## Calculated maximum shift of a host atom, outward shift of the neighbours and defect formation energy of indium vacancies in crystals that contain nitrogen

This entry collects maximum shift of a host atom, outward shift of the neighbours and defect formation energy for 11 indium vacancies in crystals that contain nitrogen. The values come from MACE-MPA-0 calculations carried out in MACE.

```
crystal     crystal structure                                              defect  max. shift of a host atom (Å)  mean outward shift of neighbours (Å)  defect formation energy (eV)
In6P5N                   C222          In vacancy (next to 1 N), cell of 23 atoms                          0.429                                  0.43                         2.851
In4As2PN                  R3m          In vacancy (next to 1 N), cell of 31 atoms                          0.300                                  0.21                         3.629
GaIn3N4                  P3m1          In vacancy (site 1 of 6), cell of 47 atoms                          0.347                                  0.16                         5.234
YScInN3                  P3m1          In vacancy (site 2 of 2), cell of 35 atoms                          0.166                                  0.14                         1.962
Sc3In2N5                 C2/m                        In vacancy, cell of 29 atoms                          0.168                                  0.13                         2.048
GaInN2                   P3m1          In vacancy (site 1 of 3), cell of 35 atoms                          0.265                                  0.13                         5.318
ScAlInN3                 P3m1                        In vacancy, cell of 23 atoms                          0.120                                  0.10                         2.197
Sc2InN3                  C2/m                        In vacancy, cell of 23 atoms                          0.106                                  0.09                         2.725
In3AsPN                  Imm2  In vacancy (next to 2 N and 2 P), cell of 29 atoms                          0.472                                  0.09                         2.466
AlGa3In4N8               P3m1          In vacancy (site 2 of 4), cell of 47 atoms                          0.062                                  0.06                         5.394
Ga2InN3                  P3m1          In vacancy (site 1 of 2), cell of 35 atoms                          0.054                                  0.01                         5.118
```

The In vacancy in In3AsPN has the largest maximum shift of a host atom in the table, at 0.472 Å, while the In vacancy in Ga2InN3 has the smallest, at 0.054 Å. The maximum shift of a host atom and the outward shift of the neighbours tend to go up and down together across the table. The tendency does not hold for the In vacancy in YScInN3 and the In vacancy in In3AsPN. Although the In vacancy in YScInN3 has a larger outward shift of the neighbours (0.14 Å, against 0.09 Å for the In vacancy in In3AsPN), its maximum shift of a host atom of 0.166 Å is smaller than the 0.472 Å of the In vacancy in In3AsPN. Among the 3 crystals that contain phosphorus, the maximum shift of a host atom averages 0.400 Å. Among the remaining crystals it averages 0.161 Å. The defects are neutral, and their energies are for atoms exchanged with the pure elements.